Young's modulus, maximum zone-centre phonon frequency without LO shift and longitudinal speed of sound of crystals of space group Imm2

For 16 crystals of space group Imm2, the Young's modulus, maximum zone-centre phonon frequency without LO shift and longitudinal speed of sound were calculated with PET-OMat-S+D3(BJ) using UPET, and the results are collected in the table below.

```
crystal     Young's modulus (GPa)  max. phonon at Γ, no LO shift (cm⁻¹)  longitudinal speed of sound (km/s)
Hf3Si3N8                   130.35                                   884                               5.389
Zr3Ge3N8                   195.75                                   846                               6.860
ScAlGaN3                   345.22                                   643                               8.937
CsInP2S6                    20.59                                   626                               2.764
Zn2BeSe2S                   91.02                                   534                               5.057
AgSi2P3                    101.67                                   526                               6.183
Al5AsP4                    114.30                                   454                               7.349
AlGa4In2P7                 107.03                                   448                               5.684
Al3AsP2                    111.91                                   441                               7.032
Al2InSbP2                   79.44                                   433                               5.177
Mg5TeSeS3                   41.50                                   377                               5.036
Al2InSbAs2                  72.71                                   352                               4.595
Ga3SbAsP                    90.82                                   329                               4.684
Zn2HgSe2S                   59.37                                   275                               3.836
Cd2HgTe2S                   33.41                                   237                               3.114
ZnHg4Te5                    37.89                                   174                               2.819
```

On balance, a higher longitudinal speed of sound goes with a higher Young's modulus in this set. AgSi2P3 and Hf3Si3N8 illustrate an exception: the longitudinal speed of sound of AgSi2P3 (6.183 km/s) is higher than that of Hf3Si3N8 (5.389 km/s), but the Young's modulus of AgSi2P3 (101.67 GPa) is lower than that of Hf3Si3N8 (130.35 GPa). The comparison of Al5AsP4 with Zr3Ge3N8 gives a further counter-example. The longitudinal speed of sound of Al5AsP4 is higher (7.349 km/s versus 6.860 km/s), yet its Young's modulus is lower, at 114.30 GPa as opposed to 195.75 GPa. In terms of longitudinal speed of sound, ScAlGaN3 (8.937 km/s) and CsInP2S6 (2.764 km/s) mark the two ends of the range.